The table lists minimum direct gaps for 13 crystals with the cubic perovskite structure, calculated with r2SCAN in Quantum ESPRESSO. Structures were relaxed beforehand with PBE. Mean atomic masses come from the chemical formulas, not from the calculations.

```
crystal  mean atomic mass (u)  minimum direct gap (eV)
NaNbO3                   32.8                    2.853
BaZrO3                   55.3                    3.962
BaTiO3                   46.6                    2.378
YScO3                    36.4                    2.886
RbCdF3                   51.0                    5.051
RbNbO3                   45.3                    2.347
SrTiO3                   36.7                    2.733
RbHgF3                   68.6                    3.211
CaZrO3                   35.9                    4.275
KNbO3                    36.0                    2.605
CaTiO3                   27.2                    2.918
SrZrO3                   45.4                    4.236
LaAlO3                   42.8                    4.019
```

No crystal in the table exceeds RbCdF3 in minimum direct gap (5.051 eV), and none falls below RbNbO3 (2.347 eV). The table shows no clear relation between mean atomic mass and minimum direct gap. Going down the group in CaTiO3 2.918 eV, SrTiO3 2.733 eV, BaTiO3 2.378 eV, each substitution decreases the minimum direct gap. Although CaZrO3 and KNbO3 almost match in mean atomic mass, at 35.9 u and 36.0 u, their minimum direct gaps differ clearly, at 4.275 eV and 2.605 eV. If the table is split, the 3 crystals that contain zirconium come to a mean minimum direct gap of 4.158 eV, the rest to 3.100 eV.